**Formation energy and elastic constant C11 of crystals that contain phosphorus**

We calculated the formation energy and elastic constant C11 of 16 crystals that contain phosphorus with MACE-MPA-0+D3(BJ), using MACE 0.3.16. The table collects the results.

```
crystal      structure  formation energy (eV/atom)  C11 (GPa)
Ga3BP4             R3m                       -0.21        152
AlGa4P5          I-4m2                       -0.45        150
Be2SiGeP4          I-4                       -0.33        144
Ga2AsP             R3m                       -0.36        143
Al5SbAs2P2         R3m                       -0.38        139
In3AsP2          I-4m2                       -0.18        110
Ga2In3As3P2        R3m                       -0.21        105
CaMgPI             R3m                       -1.27         92
CaMgPBr            R3m                       -1.42         89
In2SbP           P-4m2                       -0.08         84
In8As7P          I-42m                       -0.18         75
BaYbPI             R3m                       -1.64         68
BiPTe2            P3m1                        0.02         68
SiPbAsP            R3m                        0.10         64
BaYbPCl            R3m                       -1.79         60
BaNaIn3P4        P-43m                       -0.20         55
```

In this table the formation energy and the elastic constant C11 show no clear relation. If we group by whether the crystals contain gallium, the 4 that do average 138 GPa in elastic constant C11, and the others 87 GPa.